**Worked example: lattice parameter a, density and maximum atomic spin moment of crystals with the spinel structure**

The following table collects the lattice parameter a, density and maximum atomic spin moment for 15 crystals with the spinel structure. Every entry comes from a calculation with PBE in VASP 6.6.1.

```json
[
  {"crystal": "Mn2ZnTe4", "a (Å)": 11.520, "density (g/cm³)": 6.0, "max. spin moment of an atom (μB)": 3.772},
  {"crystal": "V2ZnSe4", "a (Å)": 10.631, "density (g/cm³)": 5.3, "max. spin moment of an atom (μB)": 1.924},
  {"crystal": "Mn2CdS4", "a (Å)": 10.427, "density (g/cm³)": 4.1, "max. spin moment of an atom (μB)": 3.745},
  {"crystal": "ZnFe2Se4", "a (Å)": 10.238, "density (g/cm³)": 6.1, "max. spin moment of an atom (μB)": 0.988},
  {"crystal": "MnCr2S4", "a (Å)": 10.118, "density (g/cm³)": 3.7, "max. spin moment of an atom (μB)": 4.175},
  {"crystal": "Cr2CuS4", "a (Å)": 9.846, "density (g/cm³)": 4.1, "max. spin moment of an atom (μB)": 2.712},
  {"crystal": "Cu2SnO4", "a (Å)": 8.706, "density (g/cm³)": 6.2, "max. spin moment of an atom (μB)": 0.613},
  {"crystal": "MnRh2O4", "a (Å)": 8.671, "density (g/cm³)": 6.6, "max. spin moment of an atom (μB)": 4.266},
  {"crystal": "MnCr2O4", "a (Å)": 8.462, "density (g/cm³)": 4.9, "max. spin moment of an atom (μB)": 4.252},
  {"crystal": "MgV2O4", "a (Å)": 8.451, "density (g/cm³)": 4.2, "max. spin moment of an atom (μB)": 1.811},
  {"crystal": "MnFe2O4", "a (Å)": 8.450, "density (g/cm³)": 5.1, "max. spin moment of an atom (μB)": 3.711},
  {"crystal": "Ga2CoO4", "a (Å)": 8.448, "density (g/cm³)": 5.8, "max. spin moment of an atom (μB)": 2.538},
  {"crystal": "AlCo2O4", "a (Å)": 8.245, "density (g/cm³)": 4.9, "max. spin moment of an atom (μB)": 2.813},
  {"crystal": "Al2CoO4", "a (Å)": 8.166, "density (g/cm³)": 4.3, "max. spin moment of an atom (μB)": 2.534},
  {"crystal": "Ni2SiO4", "a (Å)": 8.124, "density (g/cm³)": 5.2, "max. spin moment of an atom (μB)": 1.576}
]
```

Reading down the maximum atomic spin moment column, MnRh2O4 has the largest value at 4.266 μB, and Cu2SnO4 has the smallest at 0.613 μB. Comparing maximum atomic spin moment with density, we find no clear relation between the two in this table. Splitting the table helps here. The 6 crystals that contain manganese average 3.987 μB in maximum atomic spin moment, while the rest average 1.945 μB. Look at Ga2CoO4 next to Al2CoO4: a maximum atomic spin moment of 2.538 μB against 2.534 μB is hardly a difference, but a density of 5.8 g/cm³ against 4.3 g/cm³ clearly is.